Worked example: minimum direct gap and elastic constant C12 of crystals of three elements

The table below lists the calculated minimum direct gap and elastic constant C12 of 13 crystals of three elements, obtained with LDA in SIESTA 5.4.2. The mean atomic mass is not a calculated result: it follows directly from the formula.

```
crystal,minimum direct gap (eV),C12 (GPa),mean atomic mass (u)
Si6GeSn (R3m),0.2,49,44.98
AlIn2P3 (I-4m2),1.4,34,58.26
HfSnS4 (P-3m1),1.4,32,70.91
AlBN2 (P-4m2),3.0,37,16.45
MgCdSe2 (P-4m2),1.5,36,73.66
Zn3TeS2 (P3m1),0.3,59,64.64
GeSb2O6 (P-31m),1.7,133,45.79
Be5SeS4 (I-4m2),2.8,32,25.23
TiNiSn (half-Heusler),1.2,100,75.09
SrTiO3 (I4/mcm),1.9,102,36.70
Li2CuSb (F-43m),1.2,53,49.80
NaLiCl2 (P4/mmm),5.6,28,25.21
Sc2Te2Se (R3m),1.0,25,84.82
```

Reading down the column, GeSb2O6 has the highest elastic constant C12, 133 GPa, and Sc2Te2Se the lowest, 25 GPa. For this set, knowing elastic constant C12 tells us little about minimum direct gap.